The table lists 8 germanium vacancies in crystals that contain germanium together with their outward shift of the neighbours and maximum shift of a host atom, as calculated with Tersoff in LAMMPS.

```
crystal  crystal structure                                                                              defect  mean outward shift of neighbours (Å)  max. shift of a host atom (Å)
Ge                    Ia-3                                                        Ge vacancy, cell of 31 atoms                                -0.387                            1.2
Si4Ge                  R3m                                          Ge vacancy (site 1 of 2), cell of 29 atoms                                -0.145                            0.6
Si7Ge5                  Cm                                          Ge vacancy (site 5 of 5), cell of 23 atoms                                -0.086                            0.6
SiGe3                 Imm2                                Ge vacancy (next to 2 Ge and 2 Si), cell of 31 atoms                                -0.082                            0.6
Si3Ge7                Imm2                                          Ge vacancy (site 4 of 4), cell of 29 atoms                                 0.123                            0.2
SiGe              P6_3/mmc                                                        Ge vacancy, cell of 31 atoms                                 0.136                            0.1
Si3Ge5               P-42m  Ge vacancy (next to 4 Ge), −1% biaxial strain in the (001) plane, cell of 31 atoms                                 0.136                            0.1
SiGe5                   R3                                          Ge vacancy (site 5 of 6), cell of 23 atoms                                 0.139                            0.2
```

On the whole, the outward shift of the neighbours goes down as the maximum shift of a host atom goes up, although some crystals may not fit the trend. Compare the Ge vacancy in SiGe5 with the Ge vacancy in SiGe. The maximum shift of a host atom is larger for the Ge vacancy in SiGe5 (0.2 Å against 0.1 Å), but the outward shift of the neighbours of the Ge vacancy in SiGe5 is larger (0.139 Å against 0.136 Å). At the top end of the outward shift of the neighbours column is the Ge vacancy in SiGe5 (0.139 Å), and at the bottom end is the Ge vacancy in Ge (-0.387 Å).